The table lists the ionisation energy, minimum direct gap and electron affinity of 8 films with (11-20) faces, calculated with PBE+D3(BJ) in VASP. Each structure had first been relaxed with PBE.

```
crystal,crystal structure,film,ionisation energy (eV),minimum direct gap (eV),electron affinity (eV)
Al2O3(11-20),R-3c,7.2 Å,6.92,3.2,3.744
Sr2ClF3(11-20),R3m,6.3 Å,6.13,4.7,1.395
ZnHgSeS(11-20),P3m1,4.1 Å,5.98,2.0,3.939
MgZn2O3(11-20),P3m1,6.5 Å,5.71,1.8,3.898
CaHCl(11-20),P6_3/mmc,3.8 Å,5.59,3.1,2.509
Al2AsP(11-20),P3m1,5.9 Å,5.55,1.4,4.457
RbKH2(11-20),R-3m,4.1 Å,3.42,2.4,0.985
Cs2O(11-20),R-3m,10.7 Å,2.11,0.6,1.564
```

Of all the entries, Sr2ClF3(11-20) has the largest minimum direct gap, at 4.7 eV. The smallest minimum direct gap, 0.6 eV, is found for Cs2O(11-20). On the whole, the ionisation energy rises with the minimum direct gap. For CaHCl(11-20) and ZnHgSeS(11-20) the order is different: CaHCl(11-20) has the larger minimum direct gap (3.1 eV versus 2.0 eV), while its ionisation energy (5.59 eV) is lower than that of ZnHgSeS(11-20) (5.98 eV).